For 13 crystals that contain sulfur, we calculated the density and volume per atom with PBE+D3(BJ) as implemented in the unnamed code. The mean atomic mass follows from the formula alone and does not come from the calculations.

```
crystal     structure  mean atomic mass (u)  density (g/cm³)  volume per atom (Å³)
PtS2        CdI2 type                    86             8.31                  17.3
PbS              Cmcm                   120             7.79                  25.5
HfS2        CdI2 type                    81             6.20                  21.6
Sn4Se3S          P2_1                    93             5.93                  26.0
LaS         rock salt                    85             5.76                  24.6
SnS          GeS type                    75             5.27                  23.8
ZrSiS      PbFCl type                    50             5.07                  16.5
Ga4Se3S        Pmn2_1                    68             4.77                  23.8
MnS         rock salt                    43             4.57                  15.8
CdS              P3m1                    72             4.31                  27.8
GeS              Pnma                    52             4.07                  21.4
ZrS2        CdI2 type                    52             3.94                  21.8
SiS2     2H-MoS2 type                    31             2.92                  17.5
```

A higher mean atomic mass generally goes with a higher density, although not in every case. CdS and ZrSiS run against this tendency. CdS has the higher mean atomic mass of the two (72 u against 50 u), yet its density is lower (4.31 g/cm³ against 5.07 g/cm³). For CdS, the volume per atom is 27.8 Å³. For ZrSiS, it is 16.5 Å³. This difference explains why CdS is the less dense crystal although its atoms are heavier. Density is the mean atomic mass divided by the volume per atom. A similar mean atomic mass does not guarantee a similar density. PtS2 and LaS have a mean atomic mass of 86 u and 85 u but a density of 8.31 g/cm³ and 5.76 g/cm³. PtS2 shows the highest density, 8.31 g/cm³. At the other end, SiS2 has the lowest density, 2.92 g/cm³.